# Films that contain copper: calculated mean nearest-neighbour distance and surface energy

The following table gives mean nearest-neighbour distance and surface energy for 8 films that contain copper. The values were obtained with MACE-MPA-0, as implemented in MACE.

\begin{tabular}{lrrrr}
\hline
crystal & crystal structure & film & mean nearest-neighbour distance (Å) & surface energy (J/m²) \\
\hline
NiCuRu(010) & Imm2 & 3.6 Å & 2.49 & 1.800 \\
Cu2Pt(010) & P2\_1/m & 6.7 Å & 2.54 & 1.669 \\
AlNiCuRh(110) & Pmm2 & 4.3 Å & 2.51 & 1.302 \\
AlCu(100) & C2/m & 6.0 Å & 2.44 & 1.273 \\
Al3Cu2(10-11) & R-3m & 7.3 Å & 2.53 & 0.974 \\
AlInCu2O4(11-20) & P-3m1 & 7.7 Å & 1.89 & 0.707 \\
CuO(101) & P4\_2/mmc & 5.0 Å & 1.86 & 0.412 \\
CuBiSeO(100) & P4/nmm & 7.9 Å & 2.30 & 0.333 \\
\hline
\end{tabular}

The surface energy and the mean nearest-neighbour distance tend to rise together: a higher surface energy usually comes with a larger mean nearest-neighbour distance. NiCuRu(010) does not follow this tendency: its surface energy is higher than that of Al3Cu2(10-11) (1.800 J/m² compared with 0.974 J/m²), yet its mean nearest-neighbour distance is smaller (2.49 Å compared with 2.53 Å). Among these crystals, the mean nearest-neighbour distance is largest for Cu2Pt(010), at 2.54 Å, and smallest for CuO(101), at 1.86 Å.